The band gaps shown here for 13 crystals that contain iodine come from PBEsol calculations run in the unnamed code. No calculation is involved in the mean atomic mass, which is taken from the formula. With PBEsol, calculated band gaps usually come out smaller than measured values.

```
crystal	structure	band gap (eV)	mean atomic mass (u)
HgI2	Cmc2_1	2.0	151.46
LaI3	Cmcm	1.8	129.90
SnI4	P-43m	0.9	125.26
CdI2	P3m1	2.2	122.07
CdI2	CdI2 type	2.2	122.07
CsSrI3	Cmcm	3.7	120.25
CsCu2I3	Cmcm	1.9	106.78
CuI	P4/nmm	1.5	95.22
KI	Cm	3.8	83.00
KI	I4/mmm	3.9	83.00
NaI	zinc blende	3.8	74.95
K3OI	Pm-3m	1.1	52.04
Sr2H3I	P-3m1	1.9	50.86
```

With 3.9 eV, KI (I4/mmm) has the largest band gap listed, while SnI4 has the smallest at 0.9 eV. In these data, band gap and mean atomic mass do not appear to be related in any clear way.